The following table contains calculated electron affinity and ionisation energy for 9 films with (100) faces. The calculations used LDA as implemented in SIESTA. Structural relaxation preceded these calculations and was performed with PBE.

| crystal | crystal structure | film | electron affinity (eV) | ionisation energy (eV) |
|---|---|---|---|---|
| Y2Sc3N5(100) | C2/m | 19.1 Å | 2.84 | 2.966 |
| ScNbSi2(100) | Pmn2_1 | 3.7 Å | 4.03 | 4.045 |
| SiGe5(100) | I-4m2 | 8.1 Å, H-capped | 3.57 | 4.555 |
| AlGa2Sb3(100) | Imm2 | 4.4 Å | 3.90 | 5.016 |
| Al2Ga3Sb2As3(100) | I-4m2 | 4.2 Å | 4.06 | 5.111 |
| Al5AsP4(100) | I-4 | 8.8 Å | 4.67 | 5.206 |
| YClO(100) | P4/nmm | 5.9 Å | 3.36 | 6.577 |
| AlGaO3(100) | C2/m | 17.7 Å | 4.36 | 7.209 |
| PdPtF8(100) | C2 | 6.7 Å | 8.87 | 8.903 |

PdPtF8(100) has the highest ionisation energy in the table, 8.903 eV. The lowest value, 2.966 eV, belongs to Y2Sc3N5(100). A larger electron affinity tends to accompany a higher ionisation energy, though not in every case. ScNbSi2(100) departs from this tendency: its electron affinity is larger than that of YClO(100) (4.03 eV against 3.36 eV), yet its ionisation energy is lower (4.045 eV against 6.577 eV).